### Electron affinity and band gap in a set of films with (100) faces

The following table covers 15 films with (100) faces. Their electron affinity and band gap are not measured values but results of PBEsol+D3(BJ) calculations that I carried out with SIESTA 5.4.2. Before these calculations, I relaxed the crystal structures with PBEsol.

```
crystal           crystal structure                    film  electron affinity (eV)  band gap (eV)
Al2O3(100)                     C2/m                  17.3 Å                    2.73            4.2
Ga2O3(100)                     C2/m                   6.0 Å                    4.91            2.2
MgGeO3(100)                    Pnma                  10.3 Å                    4.26            2.0
GaInP2(100)                  Pmn2_1                   4.0 Å                    3.64            1.8
Zn3Hg3Se4S2(100)                  –  11 Å, S at the surface                    4.36            1.2
Ag2GeS3(100)                 Cmc2_1                  11.7 Å                    4.46            1.2
Al3SbAs2(100)                  Imm2                   8.3 Å                    4.11            1.0
Al3GaInAs5(100)                Imm2                   8.1 Å                    4.10            0.9
GaIn2P3(100)                  I-4m2                  10.1 Å                    4.14            0.9
SnO2(100)                      I4/m                  16.0 Å                    6.32            0.8
KCuS2(100)                     Cmcm                   5.4 Å                    3.58            0.8
AgAuTe(100)                    Cmcm                   8.8 Å                    4.15            0.6
NaAgO2(100)                    C2/m                   8.4 Å                    4.88            0.5
Ga2InSb2P(100)                I-4m2                   4.3 Å                    4.05            0.4
Ga3As2P(100)                 Pmn2_1                   5.9 Å                    4.84            0.2
```

SnO2(100) has the largest electron affinity in the table, at 6.32 eV, while Al2O3(100) has the smallest, at 2.73 eV. Sorting the crystals by band gap does not bring their electron affinities into any recognizable pattern.